For 6 point defects in crystals that contain selenium I calculated the outward shift of the neighbours and gap between filled and empty levels with PBEsol+D3, using SIESTA 5.4.2, and collected the results below.

\begin{tabular}{lrrrr}
\hline
crystal & crystal structure & defect & mean outward shift of neighbours (Å) & gap between filled and empty levels (eV) \\
\hline
GaSe & – & Se vacancy, sheet, cell of 35 atoms & -0.32 & 0.95 \\
Cd3SeS2 & P3m1 & S vacancy (site 1 of 4), cell of 35 atoms & -0.43 & 0.88 \\
GeSnSe4 & I-4 & Ge vacancy, +0.8\% biaxial strain in the (001) plane, cell of 29 atoms & -0.63 & 0.75 \\
Bi4Se3 & R-3m & Se-on-Bi antisite (next to 6 Se), cell of 28 atoms & -0.05 & 0.00 \\
Se & P3\_221 & Se vacancy, cell of 26 atoms & -0.28 & 0.00 \\
Zn5Se4S & R3m & Zn vacancy (site 5 of 5), cell of 29 atoms & -0.25 & 0.00 \\
\hline
\end{tabular}

On the whole, gap between filled and empty levels goes down as outward shift of the neighbours goes up: where the outward shift of the neighbours is larger, the gap between filled and empty levels tends to be smaller. The Se vacancy in GaSe and the Ge vacancy in GeSnSe4 go against this. The Se vacancy in GaSe has the larger outward shift of the neighbours of the two (-0.32 Å against -0.63 Å), yet its gap between filled and empty levels is larger: 0.95 eV against 0.75 eV.